### Density of states near the Fermi level and change in volume per atom computed for tantalum-doped crystals

The table below lists the density of states near the Fermi level and change in volume per atom of 10 tantalum-doped crystals, calculated with PBEsol in Quantum ESPRESSO 7.5.

| crystal | crystal structure | defect | DOS within 0.4 eV of the Fermi level (states/eV per atom) | change in volume (%) |
|---|---|---|---|---|
| ZrAl3 | I4/mmm | Ta-doped, cell of 32 atoms | 0.28 | -1.2 |
| ScN | rock salt | Ta-doped, cell of 32 atoms | 0.11 | -1.0 |
| Zr3Hf2Al | R32 | Ta-doped, cell of 24 atoms | 0.90 | -1.0 |
| ZrHf | WC type | Ta-doped, +2% biaxial strain in the (0001) plane, cell of 36 atoms | 1.00 | -0.4 |
| Nb2Cr2CN | P4mm | Ta-doped, cell of 24 atoms | 0.44 | -0.1 |
| NbAl3 | I4/mmm | Ta-doped, cell of 36 atoms | 0.15 | 0.0 |
| NbCrN | P4/nmm | Ta-doped, cell of 24 atoms | 0.39 | 0.0 |
| W2Mo | I4/mmm | Ta-doped, cell of 27 atoms | 0.54 | 0.3 |
| TiMo3 | Pm-3n | Ta-doped, cell of 32 atoms | 0.89 | 0.6 |
| TiC | rock salt | Ta-doped, cell of 32 atoms | 0.17 | 0.7 |

The change in volume per atom ranges from -1.2 % for Ta-doped ZrAl3 to 0.7 % for Ta-doped TiC. No clear trend connects the density of states near the Fermi level with the change in volume per atom for these crystals. The 3 crystals that contain zirconium have a mean change in volume per atom of -0.9 %. The others have a mean of 0.1 %. Ta-doped Zr3Hf2Al and Ta-doped TiMo3 have nearly the same density of states near the Fermi level, 0.90 states/eV per atom and 0.89 states/eV per atom, but clearly different changes in volume per atom: -1.0 % and 0.6 %.